### Calculated mean nearest-neighbour distance, density and formation energy for crystals that contain niobium

We ran r2SCAN calculations in VASP for 15 crystals that contain niobium, and the table gives their mean nearest-neighbour distance, density and formation energy. The column for mean atomic mass is taken from the formula, not from the calculations.

```
crystal      structure  mean nearest-neighbour distance (Å)  density (g/cm³)  mean atomic mass (u)  formation energy (eV/atom)
TiTa2NbSi8        Pmm2                                2.509            6.829                 60.61                       -0.35
Hf2TaNb2N5        Imm2                                2.202           11.929                 79.38                       -1.49
TaNb5As6         P-6m2                                2.626            8.629                 91.25                       -0.77
YNb6Sn6         P6/mmm                                2.935            8.132                104.51                       -0.36
TaNb2Al7Co2         Cm                                2.634            6.278                 56.13                       -0.23
TaNbC2            P2/m                                2.226           11.039                 74.47                       -0.72
Ti3NbSi4          Pmmm                                2.598            4.894                 43.61                       -0.48
TaNbP2              Cm                                2.531            8.797                 83.95                       -1.06
Ta2NbC3           C2/m                                2.223           12.145                 81.81                       -0.73
TaNb3O8           Pmmm                                2.008            6.899                 48.97                       -2.81
Nb3Sn            Pm-3n                                2.730            8.853                 99.36                       -0.22
TaNbW2Se8           Pm                                2.519            8.362                106.11                       -0.47
TaNb3P4           Pmm2                                2.537            7.619                 72.95                       -1.08
Li2TaNbO6           C2                                1.981            5.358                 38.37                       -2.85
Zr2Nb2CN3         P4mm                                2.208            7.574                 52.79                       -1.45
```

The mean nearest-neighbour distance ranges from 1.981 Å for Li2TaNbO6 up to 2.935 Å for YNb6Sn6. Crystals with a higher formation energy mostly have a larger mean nearest-neighbour distance as well. The tendency does not hold for TiTa2NbSi8 and TaNb5As6. The formation energy of TiTa2NbSi8 is higher, at -0.35 eV/atom against -0.77 eV/atom, but its mean nearest-neighbour distance is smaller: 2.509 Å against 2.626 Å.